## Films with (100) faces: density of states near the Fermi level and work function

We calculated the density of states near the Fermi level and work function of 14 films with (100) faces with r2SCAN, using VASP, and collected the results in the table below. All structures had been relaxed with PBEsol before these calculations.

```
crystal         crystal structure                    film  DOS within 0.2 eV of the Fermi level (states/eV per atom)  work function (eV)
NiPdGe(100)                P4/nmm                   9.0 Å                                                      0.309                 4.7
TaWN2(100)                 Pmn2_1                   6.1 Å                                                      0.316                 4.1
CoNiSi4(100)                 Pmmn                   7.5 Å                                                      0.380                 5.1
TiNiSi2(100)               Pmn2_1                   9.5 Å                                                      0.440                 4.3
Os3Sb4As2(100)                  –  9 Å, As at the surface                                                      0.480                 4.9
YNi2B2C(100)               I4/mmm                   5.3 Å                                                      0.489                 4.1
RuO2(100)                P4_2/mnm                   8.9 Å                                                      0.499                 5.8
CoCu(100)                    C2/m                   8.1 Å                                                      0.571                 4.8
NiAs2(100)                   Pnnm                   4.7 Å                                                      0.574                 4.9
TiO(100)                     C2/m                   7.9 Å                                                      0.647                 3.3
IrO2(100)                  rutile                   9.0 Å                                                      0.675                 6.5
TaNb3N4(100)                 Imm2                   4.4 Å                                                      0.755                 4.0
RhRu5(100)                   C2/m                   6.5 Å                                                      0.954                 5.2
RhRu(100)                      C2                  12.6 Å                                                      1.081                 4.7
```

There is no obvious link between the density of states near the Fermi level and the work function here.